For 18 crystals that contain tin I calculated the Poisson's ratio and mean nearest-neighbour distance with PBEsol, using SIESTA, and collected the results below.

```
crystal          structure  Poisson's ratio  mean nearest-neighbour distance (Å)
BaSnO3    cubic perovskite           0.2243                                 2.25
HfSnS4                Imma           0.2333                                 2.55
Si2Sn                 P3m1           0.2434                                 2.48
KSnAs               P6_3mc           0.2438                                 2.92
SnS2                 I-42d           0.2510                                 2.44
Sn2TeS              P4/mmm           0.2622                                 3.04
SnS              rock salt           0.2641                                 2.88
Ge3Sn5               P-43m           0.2644                                 2.70
K4SnP2                R-3m           0.2914                                 2.97
InNiSn        half-Heusler           0.3026                                 2.67
HfSnO4                Cmmm           0.3047                                 2.08
NiAuSn8               C222           0.3295                                 2.73
Sn3N4                I-43d           0.3373                                 2.09
NiAg5Sn2              Pmm2           0.3666                                 2.81
GeSnO4                Cmmm           0.3691                                 1.94
Tl2SnF6              Fm-3m           0.3781                                 2.24
SnSO                 P2_13           0.4175                                 2.32
In2AuSn2              I4mm           0.4353                                 3.11
```

Poisson's ratio and mean nearest-neighbour distance don't follow each other in any obvious way here.